The values below are calculated with PBE in GPAW and cover the minimum direct gap, electron affinity and ionisation energy of 11 films with (010) faces. The structures come from a prior relaxation with PBEsol.

| crystal | crystal structure | film | minimum direct gap (eV) | electron affinity (eV) | ionisation energy (eV) |
|---|---|---|---|---|---|
| BaSnS2(010) | P2_1/c | 12.0 Å | 1.86 | 1.946 | 3.714 |
| Na2Zn2S3(010) | P2_1/c | 10.6 Å | 2.39 | 2.576 | 4.970 |
| GaAlN2(010) | Pmc2_1 | 10.9 Å | 2.44 | 3.466 | 5.801 |
| Al2GaInP4(010) | Cm | 3.9 Å | 2.22 | 3.736 | 5.775 |
| BiSI(010) | Pnma | 6.2 Å | 1.46 | 3.813 | 5.179 |
| Ga2AsN(010) | Cm | 16.0 Å | 1.19 | 4.046 | 5.140 |
| Al6Sb3AsP2(010) | Cm | 12.4 Å | 1.14 | 4.126 | 4.751 |
| Al3GaP4(010) | Cm | 5.8 Å | 1.28 | 4.521 | 5.747 |
| AlInAsP(010) | Pm | 6.1 Å | 0.53 | 4.739 | 5.174 |
| In2SiSnO7(010) | Cm | 13.3 Å | 1.99 | 4.825 | 6.773 |
| AlGaInP3(010) | Cm | 5.9 Å | 0.87 | 4.885 | 5.454 |

The largest minimum direct gap belongs to GaAlN2(010), with 2.44 eV. At the other end, the minimum direct gap of AlInAsP(010) is smallest, with 0.53 eV. A larger minimum direct gap largely goes together with a smaller electron affinity, though not for every pair of crystals. Compared with Ga2AsN(010), In2SiSnO7(010) has a larger minimum direct gap (1.99 eV against 1.19 eV) but a larger electron affinity (4.825 eV against 4.046 eV), contrary to the trend. The 3 crystals that contain arsenic have a mean minimum direct gap of 0.95 eV, and the others one of 1.81 eV.